The layer spacing, energy above the bulk, ionisation energy and band gap given here for 7 sheets that contain molybdenum come from rev-vdW-DF2 calculations in CP2K 2026.2.

```
crystal      form  layer spacing (Å)  energy above the bulk (J/m²)  ionisation energy (eV)  band gap (eV)
MoS2     4 layers              6.143                         0.523                   5.349           0.97
WMoS4    2 layers              6.164                         0.491                   5.399           1.21
WMoSe3S  2 layers              6.463                         0.402                   4.908           1.15
MoSe2    2 layers              6.558                         0.406                   5.146           1.20
MoTe2    2 layers              7.138                         0.384                   4.928           0.96
MoO3     2 layers              7.144                         0.331                   8.636           1.67
WMoTe4   3 layers              7.148                         0.380                   4.833           0.91
```

WMoTe4 has the largest layer spacing in the table (7.148 Å), MoS2 the smallest layer spacing (6.143 Å). Where the energy above the bulk is higher, the layer spacing is mostly smaller. The tendency fails for MoSe2 compared with WMoSe3S: energy above the bulk 0.406 J/m² against 0.402 J/m², yet layer spacing 6.558 Å against 6.463 Å, so its layer spacing is larger despite its higher energy above the bulk.